**Crystals of space group R3 that contain oxygen: maximum zone-centre phonon frequency without LO shift and lattice parameter a**

Calculations with SevenNet 0.13.0 at the SevenNet-l3i5 level furnish the maximum zone-centre phonon frequency without LO shift and lattice parameter a of the 11 crystals of space group R3 that contain oxygen collected in the following table.

<table>
<tr><th>crystal</th><th>max. phonon at Γ, no LO shift (cm⁻¹)</th><th>a (Å)</th></tr>
<tr><td>La3ScO6</td><td>552</td><td>6.0166</td></tr>
<tr><td>MnFeSb2O6</td><td>586</td><td>5.6410</td></tr>
<tr><td>MgZnSn2O6</td><td>597</td><td>5.3513</td></tr>
<tr><td>ScAlIn2O6</td><td>620</td><td>5.3263</td></tr>
<tr><td>GdGa3O6</td><td>630</td><td>5.2746</td></tr>
<tr><td>YScAlBiO6</td><td>635</td><td>5.5899</td></tr>
<tr><td>YAlGa2O6</td><td>639</td><td>5.1895</td></tr>
<tr><td>MgZnGe2O6</td><td>659</td><td>5.0262</td></tr>
<tr><td>Li2SnTeO6</td><td>726</td><td>5.2025</td></tr>
<tr><td>MgZnSi2O6</td><td>749</td><td>4.7928</td></tr>
<tr><td>KTa2HO6</td><td>1191</td><td>5.1791</td></tr>
</table>

The maximum zone-centre phonon frequency without LO shift ranges from 552 cm⁻¹ for La3ScO6 to 1191 cm⁻¹ for KTa2HO6. A larger lattice parameter a tends to go with a lower maximum zone-centre phonon frequency without LO shift in this table. Compare YScAlBiO6 with ScAlIn2O6: the lattice parameter a is larger for YScAlBiO6 (5.5899 Å, against 5.3263 Å), whereas the maximum zone-centre phonon frequency without LO shift is higher (635 cm⁻¹, against 620 cm⁻¹). Down the group, the maximum zone-centre phonon frequency without LO shift decreases steadily: MgZnSi2O6 749 cm⁻¹, MgZnGe2O6 659 cm⁻¹, MgZnSn2O6 597 cm⁻¹. A similar lattice parameter a does not guarantee a similar maximum zone-centre phonon frequency without LO shift: Li2SnTeO6 (5.2025 Å) and KTa2HO6 (5.1791 Å) have maximum zone-centre phonon frequencies without LO shift of 726 cm⁻¹ and 1191 cm⁻¹ respectively.